This data set lists the Fermi velocity and density of states near the Fermi level of 8 crystals of space group P4/nmm, all calculated with PBE in GPAW 26.7.0. The geometries were not relaxed with the method used for the values here, but with PBEsol.

```
crystal	mean Fermi velocity (×10⁵ m/s)	DOS within 0.2 eV of the Fermi level (states/eV per atom)
CoRu	3.7	1.32
NiCu	2.7	1.06
CoCu	3.4	0.86
FeCo	3.8	0.77
ZrCd	3.7	0.70
TiCu	3.9	0.60
ZrAg	4.8	0.56
TiAu	4.2	0.52
```

Of all crystals in the table, CoRu has the highest density of states near the Fermi level (1.32 states/eV per atom) and TiAu the lowest (0.52 states/eV per atom). In most cases, a crystal whose density of states near the Fermi level is higher has a Fermi velocity that is lower, although there are exceptions. Not every pair follows the trend. CoRu, whose density of states near the Fermi level is higher than that of CoCu (1.32 states/eV per atom versus 0.86 states/eV per atom), has a Fermi velocity of 3.7 ×10⁵ m/s, which is higher than the 3.4 ×10⁵ m/s found for CoCu. For the 3 crystals in the table that contain cobalt, the density of states near the Fermi level averages 0.98 states/eV per atom, while the remaining crystals average 0.69 states/eV per atom.